Calculated Young's modulus and density of crystals that contain cadmium

The Young's modulus and density in this table rest on calculations with PET-OMat-S in UPET and cover 7 crystals that contain cadmium.

| crystal | Young's modulus (GPa) | density (g/cm³) |
|---|---|---|
| CaCdSeS (Pmm2) | 24 | 3.56 |
| CdSiAs2 (R3m) | 39 | 4.68 |
| Cd12Te2SeS9 (P31m) | 43 | 4.87 |
| Mg2BeCd2HgSe6 (Pm) | 45 | 4.97 |
| ZnCd2HgS4 (P3m1) | 51 | 5.17 |
| CdPbP2 (I-42d) | 55 | 5.68 |
| CdAu5 (F-43m) | 50 | 15.39 |

The density and the Young's modulus mostly rise together: a higher density usually comes with a higher Young's modulus. Compared with ZnCd2HgS4, CdAu5 has a higher density (15.39 g/cm³ against 5.17 g/cm³) and still a Young's modulus that is lower (50 GPa against 51 GPa). The density ranges from 3.56 g/cm³ for CaCdSeS to 15.39 g/cm³ for CdAu5.